# Table of density of states near the Fermi level and density for crystals of space group P-62m

I calculated the density of states near the Fermi level and density of 11 crystals of space group P-62m with SCAN, using VASP 6.6.1, and the table lists the results. The mean atomic mass in the table is not a result of the calculations. It follows directly from the formula.

```json
[
  {"crystal": "Sc3Al3Ga2Ni", "DOS within 0.2 eV of the Fermi level (states/eV per atom)": 0.3, "density (g/cm³)": 4.53, "mean atomic mass (u)": 46.0},
  {"crystal": "Sc3Al3Ga2Ru", "DOS within 0.2 eV of the Fermi level (states/eV per atom)": 0.5, "density (g/cm³)": 4.83, "mean atomic mass (u)": 50.7},
  {"crystal": "MoN", "DOS within 0.2 eV of the Fermi level (states/eV per atom)": 0.8, "density (g/cm³)": 8.47, "mean atomic mass (u)": 55.0},
  {"crystal": "Sc3Al3Ga2Ir", "DOS within 0.2 eV of the Fermi level (states/eV per atom)": 0.3, "density (g/cm³)": 5.81, "mean atomic mass (u)": 60.8},
  {"crystal": "Sc3Al3Ga2Pt", "DOS within 0.2 eV of the Fermi level (states/eV per atom)": 0.3, "density (g/cm³)": 5.82, "mean atomic mass (u)": 61.1},
  {"crystal": "Zr6TiTe2", "DOS within 0.2 eV of the Fermi level (states/eV per atom)": 0.8, "density (g/cm³)": 7.17, "mean atomic mass (u)": 94.5},
  {"crystal": "Zr6NiTe2", "DOS within 0.2 eV of the Fermi level (states/eV per atom)": 0.5, "density (g/cm³)": 7.56, "mean atomic mass (u)": 95.7},
  {"crystal": "TaC", "DOS within 0.2 eV of the Fermi level (states/eV per atom)": 0.6, "density (g/cm³)": 13.36, "mean atomic mass (u)": 96.5},
  {"crystal": "TaN", "DOS within 0.2 eV of the Fermi level (states/eV per atom)": 0.1, "density (g/cm³)": 14.36, "mean atomic mass (u)": 97.5},
  {"crystal": "TaP", "DOS within 0.2 eV of the Fermi level (states/eV per atom)": 0.4, "density (g/cm³)": 10.00, "mean atomic mass (u)": 106.0},
  {"crystal": "TaAs", "DOS within 0.2 eV of the Fermi level (states/eV per atom)": 0.4, "density (g/cm³)": 10.88, "mean atomic mass (u)": 127.9}
]
```

A higher mean atomic mass mostly goes with a higher density in this table. Compare Sc3Al3Ga2Pt and MoN. Although the mean atomic mass of Sc3Al3Ga2Pt (61.1 u) is higher than that of MoN (55.0 u), the density of Sc3Al3Ga2Pt (5.82 g/cm³) is lower than that of MoN (8.47 g/cm³). I attribute the lower density of Sc3Al3Ga2Pt entirely to volume. Its atoms take up 17.45 Å³ each, while those of MoN take up 10.78 Å³, so Sc3Al3Ga2Pt is less dense despite its heavier atoms. Some of these crystals exist only on paper, and calculations like these do not show whether all of them can be made.